We report the band gap and electron affinity of 13 films that contain aluminium. Every value results from a calculation with LDA in VASP. A preceding relaxation with PBE provides the crystal structures used here.

```
crystal           crystal structure    film  band gap (eV)  electron affinity (eV)
CaAl2GaAs(11-20)               P3m1   4.2 Å           0.64                     3.8
AlH3(010)                      Pnnm   3.7 Å           2.97                     3.3
Al2SeS(100)                  Pmn2_1  11.2 Å           1.14                     4.3
GaAlN2(11-20)                  P3m1   7.9 Å           1.99                     4.0
ScAlO3(11-20)                   R3c   5.1 Å           3.75                     3.0
AlIn2As3(100)                 I-4m2   8.5 Å           0.89                     4.3
AlN(10-10)                 wurtzite   5.4 Å           2.50                     3.5
Al2CS(11-20)                   P3m1   5.2 Å           0.76                     4.0
Al2InP3(11-20)                 P3m1   4.0 Å           2.06                     4.0
Al2O3(100)                     C2/m   5.8 Å           4.05                     3.3
AlGaO3(0001)                    R-3  13.4 Å           3.46                     3.5
CsAlBr4(001)                   Pnma  10.3 Å           4.05                     3.1
GaAlAs2(11-20)                  R3m   8.1 Å           1.05                     4.3
```

- The band gap and the electron affinity run in opposite directions: where the band gap is larger, the electron affinity is usually smaller.
- Al2SeS(100) and CaAl2GaAs(11-20) illustrate a departure: the band gap is 1.14 eV for Al2SeS(100) and 0.64 eV for CaAl2GaAs(11-20), but the electron affinity of Al2SeS(100) (4.3 eV) is larger than that of CaAl2GaAs(11-20) (3.8 eV).
- We split the table into the 3 crystals that contain oxygen and the others. Their mean band gap is 3.75 eV and 1.80 eV, respectively.